### Band gaps for a set of crystals that contain tin

Using Quantum ESPRESSO with revPBE, we calculated the band gaps of 10 crystals that contain tin. Here are the numbers. For the structures, we relied on a prior relaxation with PBEsol. Unlike the other columns, the mean atomic mass is simply worked out from the formula.

```
crystal     structure  mean atomic mass (u)  band gap (eV)
HfCdCuSnO6         R3                  56.9            0.0
SrCaSn2O6      P4/mmm                  46.1            1.7
Ge3Sn          P6_3mc                  84.1            0.0
CaLiSnHO4        P2_1                  28.8            2.9
In2CuSnO6       P-6m2                  50.8            0.0
CrCuSn2O6          R3                  44.9            0.0
SnO2            I-42d                  50.2            2.5
Si10GeSn           Pm                  39.3            0.2
In2CdSnO6       P-6m2                  55.7            0.0
SiGeSn2O8        Cmmm                  38.8            1.6
```

Among the 3 crystals that contain copper, the mean band gap comes to 0.0 eV. The other crystals reach a mean of 1.3 eV. The band gap and the mean atomic mass mostly move in opposite directions here. A crystal with a larger band gap usually has a lower mean atomic mass. One exception is SnO2 compared with Si10GeSn: SnO2 has the larger band gap of the two (2.5 eV against 0.2 eV), yet its mean atomic mass is higher (50.2 u against 39.3 u).